The table below lists the Fermi velocity and density of states near the Fermi level of 15 crystals with the fcc structure. All values were calculated with WC in FLEUR MaX-R8.1. Before these calculations, the structures were relaxed with a different method, PBEsol.

\begin{tabular}{lrr}
\hline
crystal & mean Fermi velocity (×10⁵ m/s) & DOS within 0.2 eV of the Fermi level (states/eV per atom) \\
\hline
Ag & 14.204 & 0.263 \\
Au & 13.347 & 0.285 \\
K & 8.128 & 0.754 \\
Li & 7.994 & 0.496 \\
Ru & 6.940 & 1.053 \\
Ta & 5.740 & 1.202 \\
Cs & 5.407 & 1.246 \\
Nb & 5.005 & 1.507 \\
Hf & 4.789 & 1.428 \\
Pt & 4.391 & 1.759 \\
Co & 3.774 & 1.148 \\
Fe & 3.769 & 1.607 \\
Ti & 3.581 & 1.644 \\
Ba & 2.769 & 1.664 \\
Er & 0.349 & 15.146 \\
\hline
\end{tabular}

The Fermi velocity and the density of states near the Fermi level tend to move in opposite directions here: a higher Fermi velocity usually comes with a lower density of states near the Fermi level. Compare Nb with Co. Although Nb has the higher Fermi velocity (5.005 ×10⁵ m/s versus 3.774 ×10⁵ m/s), its density of states near the Fermi level of 1.507 states/eV per atom is higher than the 1.148 states/eV per atom of Co. Looking at the density of states near the Fermi level column, the largest value is 15.146 states/eV per atom for Er and the smallest is 0.263 states/eV per atom for Ag.